# Films that contain manganese: calculated net spin moment per atom and electron affinity

The table below lists the net spin moment per atom and electron affinity of 10 films that contain manganese, all calculated with PBEsol in Quantum ESPRESSO 7.5.

| crystal | crystal structure | film | net moment per atom (μB) | electron affinity (eV) |
|---|---|---|---|---|
| MnCdTe2(11-20) | P-3m1 | 4.1 Å | 1.250 | 4.651 |
| MnHgSeS(11-20) | P3m1 | 6.2 Å | 1.250 | 4.652 |
| MnO2(001) | Pnma | 4.6 Å | 1.000 | 5.906 |
| MnCd2S3(010) | Imm2 | 18.1 Å | 0.833 | 4.452 |
| MnZnCdTe3(010) | Imm2 | 4.4 Å | 0.833 | 4.036 |
| MnWO4(001) | P2/c | 7.5 Å | 0.833 | 4.508 |
| MnZnCl2F2(100) | Cmmm | 6.8 Å | 0.833 | 5.050 |
| YMnO3(100) | Pnma | 5.6 Å | 0.800 | 4.019 |
| Na2MnCl4(010) | Pbam | 17.6 Å | 0.714 | 3.304 |
| Li2MnO2F(010) | Cc | 13.1 Å | 0.667 | 3.764 |

As a rule, crystals with a larger electron affinity also tend to have a larger net spin moment per atom, though the tendency is not strict. The tendency breaks down for MnZnCl2F2(100) and MnCdTe2(11-20): MnZnCl2F2(100) has the larger electron affinity of the two (5.050 eV against 4.651 eV), yet its net spin moment per atom (0.833 μB) is smaller than that of MnCdTe2(11-20) (1.250 μB).